The following table gathers calculated effective hole mass and effective electron mass for 13 crystals that contain aluminium. The calculations were performed in CP2K at the PBEsol level. The mean atomic mass requires no calculation, being determined by the composition.

| crystal | structure | hole mass (mₑ) | electron mass (mₑ) | mean atomic mass (u) |
|---|---|---|---|---|
| AlIn2As2P | Imm2 | 0.09 | 0.040 | 72.9 |
| CaHfAl2O6 | Pmma | 1.10 | 1.107 | 36.9 |
| Al3InO6 | R3 | 2.04 | 0.351 | 29.2 |
| Al2GaInSbAs3 | Amm2 | 0.09 | 0.041 | 73.1 |
| Al4GaIn2BN8 | Cm | 0.72 | 0.251 | 33.1 |
| ScAl3N4 | P3m1 | 1.37 | 0.904 | 22.7 |
| Al2InN3 | I-4m2 | 0.49 | 0.201 | 35.1 |
| Al3Ga2InSb6 | Cm | 0.07 | 0.031 | 88.8 |
| YV2AlO8 | I-4 | 1.63 | 3.068 | 28.8 |
| YScAl2O6 | P-3m1 | 1.13 | 0.425 | 28.4 |
| ScAlGa2In4O12 | P1 | 2.53 | 0.223 | 43.1 |
| Y2Sc3Al3InN9 | P31m | 0.48 | 0.359 | 35.3 |
| InAlN2 | P3m1 | 0.40 | 0.139 | 42.5 |

The effective electron mass is largest for YV2AlO8, with 3.068 mₑ, and smallest for Al3Ga2InSb6, with 0.031 mₑ. There is a general tendency for the mean atomic mass to be lower in those crystals whose effective electron mass is larger. The tendency does not hold for CaHfAl2O6 and Al3InO6. Although the effective electron mass of CaHfAl2O6 is larger (1.107 mₑ as against 0.351 mₑ), its mean atomic mass of 36.9 u is higher than the 29.2 u of Al3InO6. If one separates the 9 crystals that contain indium from the others, the mean effective electron mass is 0.182 mₑ in the first group and 1.376 mₑ in the second.